The electron affinity, ionisation energy and band gap of the 12 films with (11-20) faces in the following table are calculated values, obtained with LDA as implemented in SIESTA 5.4.2. Before these calculations, all structures were relaxed with r2SCAN.

| crystal | crystal structure | film | electron affinity (eV) | ionisation energy (eV) | band gap (eV) |
|---|---|---|---|---|---|
| AlGaSbAs(11-20) | P3m1 | 6.3 Å | 4.677 | 5.16 | 0.5 |
| Zr2HfS6(11-20) | P-3m1 | 4.7 Å | 4.995 | 5.25 | 0.3 |
| ScInCu2O4(11-20) | P-3m1 | 8.1 Å | 4.140 | 4.73 | 0.6 |
| SrBi2O6(11-20) | P-31m | 11.1 Å | 6.280 | 6.97 | 0.7 |
| ScInN2(11-20) | R-3m | 14.8 Å | 3.772 | 4.34 | 0.6 |
| SiGe(11-20) | wurtzite | 9.9 Å, H-capped | 3.341 | 4.67 | 1.3 |
| PbClF(11-20) | P6_3/mmc | 8.5 Å | 3.030 | 6.81 | 3.8 |
| CdHg2Te3(11-20) | P3m1 | 4.6 Å | 3.692 | 5.43 | 1.7 |
| GaAlAs2(11-20) | R3m | 8.0 Å | 4.166 | 5.27 | 1.1 |
| Ga2In3As5(11-20) | R3m | 4.2 Å | 3.720 | 5.32 | 1.6 |
| GeSnSeS(11-20) | R3m | 8.0 Å | 4.001 | 4.89 | 0.9 |
| Na2PdC2(11-20) | P-3m1 | 8.9 Å | 3.091 | 3.80 | 0.7 |

In general, a larger band gap goes along with a smaller electron affinity in this set. The tendency does not hold for every pair. GaAlAs2(11-20) has the larger band gap (1.1 eV against 0.6 eV for ScInN2(11-20)), yet its electron affinity of 4.166 eV is larger than that of ScInN2(11-20), at 3.772 eV.